# Calculated Young's modulus, heat capacity at 300 K and entropy at 298 K of crystals that contain selenium

This table holds calculated Young's modulus, heat capacity at 300 K and entropy at 298 K for 13 crystals that contain selenium. The method is PBEsol, the program VASP.

| crystal | structure | Young's modulus (GPa) | isobaric heat capacity at 300 K (J/(K·mol of atoms)) | entropy at 298 K (J/(K·mol of atoms)) |
|---|---|---|---|---|
| Rb6Te2Se | Immm | 16 | 26 | 54.48 |
| TlCuSe2 | I-42d | 51 | 24 | 42.87 |
| Na2In2SeS3 | Cm | 73 | 24 | 34.57 |
| TeSe | C2 | 50 | 25 | 44.88 |
| GaInCu2Se4 | I-4 | 69 | 24 | 38.03 |
| La4PSe3 | Pm-3m | 105 | 25 | 37.79 |
| KCu2Se2 | I4/mmm | 42 | 25 | 41.06 |
| HfSe | WC type | 213 | 24 | 32.74 |
| HfSe2 | P2_1/c | 87 | 24 | 37.79 |
| Rb2Se | antifluorite | 18 | 25 | 52.00 |
| ZnBeTeSe | R3m | 87 | 22 | 30.97 |
| SrCu2Se2 | I4/mmm | 64 | 26 | 42.76 |
| TlBiTeSe | C2/m | 54 | 25 | 52.97 |

Young's modulus and entropy at 298 K tend to move in opposite directions, a higher Young's modulus mostly paired with a lower entropy at 298 K. Exceptions exist. For TlBiTeSe, the Young's modulus is 54 GPa and the entropy at 298 K 52.97 J/(K·mol of atoms), for KCu2Se2 they are 42 GPa and 41.06 J/(K·mol of atoms), so the Young's modulus of TlBiTeSe is higher while its entropy at 298 K is higher. The Young's modulus ranges from 16 GPa for Rb6Te2Se to 213 GPa for HfSe.

Not all of these crystals need be makeable, and calculations of this kind cannot tell. Some exist only on paper.